Listed below are the band gap and elastic constant C13 of 6 crystals of two elements, as calculated in VASP 6.6.1 with PBE+D4.

| crystal | structure | band gap (eV) | C13 (GPa) |
|---|---|---|---|
| MgCl2 | CdI2 type | 5.6 | 6 |
| MgBr2 | CdI2 type | 4.4 | 6 |
| MgI2 | CdI2 type | 3.5 | 6 |
| GaAs | wurtzite | 0.5 | 29 |
| AlAs | wurtzite | 1.7 | 36 |
| ZnO | wurtzite | 0.8 | 102 |

In most cases, a higher elastic constant C13 is accompanied by a smaller band gap. Compared with GaAs, AlAs has the higher elastic constant C13 (36 GPa against 29 GPa) and nevertheless the larger band gap (1.7 eV against 0.5 eV), contrary to the tendency. Among the 3 crystals that contain magnesium, the elastic constant C13 averages 6 GPa, whereas the remaining crystals average 56 GPa. With PBE+D4, calculated band gaps tend to fall below the measured ones.